**Calculated formation energy and lattice thermal conductivity at 300 K for crystals that contain arsenic**

This table covers 7 crystals that contain arsenic. It shows formation energy and lattice thermal conductivity at 300 K. Each value is a PET-OMat-S result from UPET.

```
crystal     structure  formation energy (eV/atom)  lattice thermal conductivity at 300 K (W/(m K))
Ga3InAs2P2       P3m1                       −0.30                                               13
B6As             R-3m                       −0.14                                              109
AlGaInAs3        P3m1                       −0.32                                               16
B5SbAs3P          R3m                        0.06                                              193
GaB2SbAs2       I-4m2                        0.15                                               48
Ga3AsP2         P-4m2                       −0.38                                               29
K4BeAs2          R-3m                       −0.42                                                1
```

Formation energy spans from −0.42 eV/atom for K4BeAs2 to 0.15 eV/atom for GaB2SbAs2. So GaB2SbAs2 has the highest formation energy and K4BeAs2 the lowest formation energy. In most cases, the formation energy is higher when the lattice thermal conductivity at 300 K is higher. This is a tendency, not a law. Ga3AsP2 goes against this. Its lattice thermal conductivity at 300 K is higher than that of Ga3InAs2P2, 29 W/(m K) against 13 W/(m K). Yet its formation energy is lower: −0.38 eV/atom against −0.30 eV/atom. Split the table in two. The 3 crystals that contain boron average 0.02 eV/atom in formation energy, the others −0.35 eV/atom. These results say nothing about whether the crystals can all be made. Some are known only on paper.